# Calculated maximum shift of a host atom and outward shift of the neighbours for point defects in crystals that contain oxygen

In this example, LAMMPS and rigid-ion Morse were used to calculate the maximum shift of a host atom and outward shift of the neighbours for 10 point defects in crystals that contain oxygen, and the results are collected in the table below.

<table>
<tr><th>crystal</th><th>crystal structure</th><th>defect</th><th>max. shift of a host atom (Å)</th><th>mean outward shift of neighbours (Å)</th></tr>
<tr><td>ScAl3O6</td><td>R3</td><td>Sc-on-Al antisite (site 1 of 3), cell of 40 atoms</td><td>0.16</td><td>0.1</td></tr>
<tr><td>GeSnO4</td><td>Pmn2_1</td><td>Sn-on-Ge antisite, cell of 24 atoms</td><td>0.12</td><td>0.1</td></tr>
<tr><td>Mg2Zn3O5</td><td>Cm</td><td>Mg-on-Zn antisite (site 1 of 3), cell of 30 atoms</td><td>0.03</td><td>0.0</td></tr>
<tr><td>MgZn3O4</td><td>P3m1</td><td>Mg-on-Zn antisite (site 1 of 6), cell of 48 atoms</td><td>0.03</td><td>0.0</td></tr>
<tr><td>MgZnO2</td><td>R-3m</td><td>Mg-on-Zn antisite, cell of 52 atoms</td><td>0.02</td><td>0.0</td></tr>
<tr><td>Mg3ZnO4</td><td>R-3m</td><td>Mg-on-Zn antisite, cell of 32 atoms</td><td>0.01</td><td>0.0</td></tr>
<tr><td>Zr3TiO8</td><td>I-42m</td><td>Ti-on-Zr antisite (8-fold site), cell of 24 atoms</td><td>0.27</td><td>0.0</td></tr>
<tr><td>MgZn2O3</td><td>P3m1</td><td>Zn-on-Mg antisite (site 2 of 2), cell of 36 atoms</td><td>0.02</td><td>0.0</td></tr>
<tr><td>ScAlO3</td><td>R3c</td><td>Al-on-Sc antisite, cell of 40 atoms</td><td>0.15</td><td>-0.1</td></tr>
<tr><td>SnSiO4</td><td>Cmmm</td><td>Si-on-Sn antisite, cell of 24 atoms</td><td>0.34</td><td>-0.1</td></tr>
</table>

Looking down the column, the Si-on-Sn antisite in SnSiO4 has the largest maximum shift of a host atom in the table (0.34 Å), while the Mg-on-Zn antisite in Mg3ZnO4 has the smallest (0.01 Å). In this set of crystals, the maximum shift of a host atom does not tell us much about the outward shift of the neighbours. The two show no clear connection. Splitting the table into two groups helps. Those that contain zinc, 5 crystals in all, average 0.02 Å in maximum shift of a host atom, compared with 0.21 Å for the rest.